**A comparison of substitution energy and change in volume per atom in tantalum-doped crystals**

This table reports calculated substitution energy and change in volume per atom for 14 tantalum-doped crystals. All values come from SevenNet-l3i5 calculations performed in SevenNet.

| crystal | crystal structure | defect | substitution energy (eV) | change in volume (%) |
|---|---|---|---|---|
| HfO2 | P4_2/nmc | Ta-doped, cell of 24 atoms | 2.89 | −0.92 |
| Zr3GeO8 | I-42m | Ta-doped, cell of 24 atoms | 1.95 | −0.96 |
| Ba2Zr7O16 | R-3 | Ta-doped, cell of 25 atoms | 1.69 | −1.35 |
| Zr3HfCN3 | R3m | Ta-doped, cell of 32 atoms | 1.01 | −0.97 |
| Sr2ZrTiO6 | I4/m | Ta-doped, cell of 40 atoms | 0.99 | −0.61 |
| HfB2 | P6/mmm | Ta-doped, cell of 24 atoms | 0.80 | −1.01 |
| Ti3PtSi4 | Pm | Ta-doped, cell of 32 atoms | 0.53 | 0.13 |
| BaSrZrTiO6 | F-43m | Ta-doped, cell of 40 atoms | 0.39 | 1.35 |
| MoSi2 | I4/mmm | Ta-doped, cell of 27 atoms | 0.34 | 1.17 |
| TiSi2 | Fddd | Ta-doped, cell of 36 atoms | 0.33 | 0.42 |
| TiNbAlC | P-3m1 | Ta-doped, cell of 32 atoms | 0.15 | 0.17 |
| TiC | rock salt | Ta-doped, cell of 32 atoms | 0.14 | 0.90 |
| Nb2WCN2 | Amm2 | Ta-doped, cell of 30 atoms | −0.19 | −0.17 |
| W3Mo2 | I4/mmm | Ta-doped, cell of 25 atoms | −0.34 | 0.42 |

The substitution energy ranges from −0.34 eV for Ta-doped W3Mo2 to 2.89 eV for Ta-doped HfO2. For most pairs of crystals in the table, the one with the larger change in volume per atom has the lower substitution energy. One departure from the trend concerns Ta-doped BaSrZrTiO6 and Ta-doped Nb2WCN2. With 1.35 % against −0.17 %, Ta-doped BaSrZrTiO6 has the larger change in volume per atom, but its substitution energy (0.39 eV) is higher than that of Ta-doped Nb2WCN2 (−0.19 eV). Crystals that contain oxygen, 5 in number, show a mean substitution energy of 1.58 eV, while the others show 0.31 eV.

All defects are taken as neutral. Their energies are given for atoms exchanged with the pure elements.